**Table of density and Fermi velocity for crystals of four elements**

The following table covers 13 crystals of four elements. Their density and Fermi velocity are not measured values but results of PBEsol calculations that I carried out with GPAW 26.7.0.

| crystal | structure | density (g/cm³) | mean Fermi velocity (×10⁵ m/s) |
|---|---|---|---|
| MnFeNiPt | P2/m | 12.4 | 2.53 |
| AlNiCuIr | P4mm | 11.5 | 3.10 |
| TiTaCoRu | Pmmm | 11.3 | 3.40 |
| LuYZnOs | F-43m | 11.1 | 5.27 |
| LiNiRhBi | F-43m | 10.5 | 3.80 |
| LiInPtSn | F-43m | 10.2 | 8.45 |
| FeCoNiPd | P2/m | 9.8 | 3.20 |
| MnCoNiGe | F-43m | 8.8 | 2.88 |
| InNiCuSn | F-43m | 8.7 | 7.10 |
| InCdTeSe | P4/mmm | 7.1 | 11.66 |
| NbCrSiC | R3m | 6.3 | 2.62 |
| MgCdTeSe | P4/mmm | 5.9 | 5.76 |
| VCuSeS | Pmm2 | 4.8 | 2.54 |

Sorting the crystals by Fermi velocity does not bring their densities into any recognizable pattern. Of the crystals in the table, 3 contain indium. Their mean Fermi velocity is 9.07 ×10⁵ m/s, compared with 3.51 ×10⁵ m/s for the remaining ones. The Fermi velocity ranges from 2.53 ×10⁵ m/s for MnFeNiPt to 11.66 ×10⁵ m/s for InCdTeSe. With a Fermi velocity of 2.53 ×10⁵ m/s, MnFeNiPt is close to VCuSeS at 2.54 ×10⁵ m/s. Their densities, 12.4 g/cm³ and 4.8 g/cm³, are clearly different.